Maximum gap near the Fermi level and maximum atomic spin moment of point defects in crystals that contain zinc

Here we look at 15 point defects in crystals that contain zinc. Their maximum gap near the Fermi level and maximum atomic spin moment were calculated in VASP 6.6.1 with r2SCAN, and the table below shows the results.

```
crystal     crystal structure                                      defect  max. gap near the Fermi level (eV)  max. spin moment of an atom (μB)
K4ZnP2                   R-3m          Zn-on-P antisite, cell of 28 atoms                                0.52                               0.1
ZnAg2SiTe4                I-4                  Bi-doped, cell of 40 atoms                                0.77                               0.1
InGaZnO4                 Imma         Zn-on-In antisite, cell of 28 atoms                                1.93                               0.1
ZnAlInO4                 Imma                  Cd-doped, cell of 28 atoms                                2.24                               0.2
ZnS               zinc blende                  In-doped, cell of 32 atoms                                2.05                               0.2
Mg5ZnO6                  C2/m  Mg vacancy (site 3 of 3), cell of 23 atoms                                4.51                               0.3
ZnTe                 wurtzite                  Bi-doped, cell of 36 atoms                                1.28                               0.3
Mg2ZnCd3O6                 Cm                  Ag-doped, cell of 24 atoms                                0.38                               0.3
MgZn3Cd2O6                 Cm  Cd vacancy (site 1 of 2), cell of 35 atoms                                0.98                               0.4
ZnGeO3                    R-3                  Au-doped, cell of 40 atoms                                0.99                               0.5
Mg2ZnO3                 P-3m1                  Cu-doped, cell of 54 atoms                                2.43                               0.6
Rb2ZnNiCl6              P-3m1                   K-doped, cell of 30 atoms                                2.45                               1.6
ZnSe              zinc blende    far pair of Fe dopants, cell of 54 atoms                                0.80                               3.4
MnZn4Se5                  R3m                                      20% Br                                1.14                               4.1
MgZn2CdO4                Amm2                  Mn-doped, cell of 32 atoms                                0.54                               4.4
```

As for the maximum gap near the Fermi level, the two ends of the range are marked by the Mg vacancy in Mg5ZnO6 with 4.51 eV and by Ag-doped Mg2ZnCd3O6 with 0.38 eV. The maximum gap near the Fermi level and the maximum atomic spin moment do not appear to be related in any clear way for these crystals. Grouping the crystals gives the following means for the maximum gap near the Fermi level: 0.63 eV for the 3 that contain cadmium, and 1.76 eV for the remainder.